## Mean nearest-neighbour distance and lattice parameter c computed for crystals of space group Pnma that contain oxygen

For this table I ran SIESTA with PBE on 9 crystals of space group Pnma that contain oxygen and took their mean nearest-neighbour distance and lattice parameter c from the output.

| crystal | mean nearest-neighbour distance (Å) | c (Å) |
|---|---|---|
| LiMnPO4 | 1.7294 | 4.786 |
| KClO3 | 1.8019 | 4.763 |
| LiNbO3 | 1.9339 | 4.740 |
| YAlO3 | 1.9933 | 5.232 |
| YCoO3 | 2.0064 | 5.159 |
| ScGaO3 | 2.0091 | 5.078 |
| SrSnO3 | 2.1962 | 5.809 |
| SrZrO3 | 2.2016 | 5.843 |
| LaInO3 | 2.2438 | 5.797 |

The spread in mean nearest-neighbour distance is set by LaInO3, at 2.2438 Å, and LiMnPO4, at 1.7294 Å. I see a general trend: a larger mean nearest-neighbour distance usually comes with a larger lattice parameter c. LiNbO3 and LiMnPO4 don't fit the trend. Although LiNbO3 has the larger mean nearest-neighbour distance (1.9339 Å versus 1.7294 Å), its lattice parameter c is smaller: 4.740 Å against 4.786 Å. ScGaO3 and YAlO3 likewise do not fit. Although the mean nearest-neighbour distance of ScGaO3 is larger (2.0091 Å versus 1.9933 Å), ScGaO3 has a lattice parameter c of 5.078 Å, which is smaller than the 5.232 Å I got for YAlO3.